## Calculated bulk modulus and minimum optical phonon frequency of crystals of two elements

For 9 crystals of two elements, the bulk modulus and minimum optical phonon frequency were calculated with r2SCAN. The program used was VASP. The table below shows the results.

| crystal | structure | bulk modulus (GPa) | min. optical phonon at Γ (cm⁻¹) |
|---|---|---|---|
| Ni3Si | Cu3Au type | 237 | 211.6 |
| NbMo | Cmmm | 225 | 198.1 |
| LaMg3 | Fm-3m | 39 | 170.5 |
| TiO2 | Pbcn | 231 | 154.7 |
| IrSn2 | fluorite | 131 | 144.2 |
| Ta3Nb | Fm-3m | 198 | 121.6 |
| NiAu3 | Cu3Au type | 168 | 83.9 |
| YSn3 | Cu3Au type | 64 | 63.6 |
| Sr3As2 | Fdd2 | 30 | 62.2 |

The bulk modulus and the minimum optical phonon frequency tend to rise together: a higher bulk modulus usually goes with a higher minimum optical phonon frequency. Ta3Nb and LaMg3 do not follow this tendency. Ta3Nb has the higher bulk modulus (198 GPa against 39 GPa), but its minimum optical phonon frequency is lower (121.6 cm⁻¹ against 170.5 cm⁻¹). Of all crystals in the table, Ni3Si has the highest minimum optical phonon frequency and Sr3As2 the lowest.